For 8 films that contain cadmium, the mean nearest-neighbour distance, ionisation energy, electron affinity and band gap given below were calculated with r2SCAN in VASP 6.6.1.

| crystal | crystal structure | film | mean nearest-neighbour distance (Å) | ionisation energy (eV) | electron affinity (eV) | band gap (eV) |
|---|---|---|---|---|---|---|
| CdP2(010) | Pna2_1 | 8.2 Å | 2.31 | 5.00 | 4.11 | 0.9 |
| CdO(001) | rock salt | 9.4 Å | 2.36 | 5.01 | 4.76 | 0.2 |
| InCd2CuS4(100) | I-42m | 14.1 Å | 2.39 | 5.06 | 4.13 | 0.9 |
| Na4ZnCdS4(001) | I222 | 16.3 Å | 2.55 | 5.07 | 2.32 | 2.7 |
| CdGeAs2(110) | I-42d | 4.3 Å | 2.41 | 5.54 | 4.39 | 1.1 |
| CdTe(10-10) | wurtzite | 7.9 Å | 2.77 | 5.56 | 3.76 | 1.8 |
| Zn2CdSeS2(100) | I-4m2 | 7.9 Å | 2.35 | 6.09 | 3.80 | 2.3 |
| MgCdS2(11-20) | R3m | 8.1 Å | 2.42 | 6.54 | 3.64 | 2.9 |

At the top of the band gap scale stands MgCdS2(11-20) with 2.9 eV, at the bottom CdO(001) with 0.2 eV. The band gap broadly decreases as the electron affinity increases across the table. The trend does not hold for CdGeAs2(110) relative to CdP2(010). The electron affinity is larger for CdGeAs2(110) (4.39 eV) than for CdP2(010) (4.11 eV), while the band gap is larger for CdGeAs2(110) (1.1 eV) than for CdP2(010) (0.9 eV).